The table below lists the volume per atom and density of 9 crystals of three elements, calculated at the PBE level with the unnamed code. The mean atomic mass requires no calculation, as it is fixed by the chemical formula.

\begin{tabular}{lrrr}
\hline
crystal & mean atomic mass (u) & volume per atom (Å³) & density (g/cm³) \\
\hline
HfBi2I6 (Fm-3m) & 151 & 41.2 & 6.085 \\
Ga5Sb3As2 (I-4m2) & 86 & 27.4 & 5.236 \\
In4B2As (I4/mmm) & 79 & 24.3 & 5.423 \\
Lu2SiF3 (I4/mmm) & 73 & 18.4 & 6.529 \\
La2SnO4 (R-3m) & 66 & 17.0 & 6.445 \\
SrInO4 (P4/mmm) & 44 & 16.5 & 4.476 \\
LaAl3N2 (R-3m) & 41 & 15.4 & 4.465 \\
ZrMo3C (P4/nmm) & 78 & 14.9 & 8.708 \\
ZnCdH4 (P4/mmm) & 30 & 10.9 & 4.629 \\
\hline
\end{tabular}

The volume per atom and the mean atomic mass tend to increase together, so that crystals whose volume per atom is larger mostly show a higher mean atomic mass. Not all pairs follow the trend. For La2SnO4, the volume per atom is larger than for ZrMo3C (17.0 Å³ against 14.9 Å³), while the mean atomic mass of La2SnO4 (66 u) is lower than that of ZrMo3C (78 u). Among the crystals in the table, HfBi2I6 has the largest volume per atom (41.2 Å³), whereas ZnCdH4 has the smallest (10.9 Å³).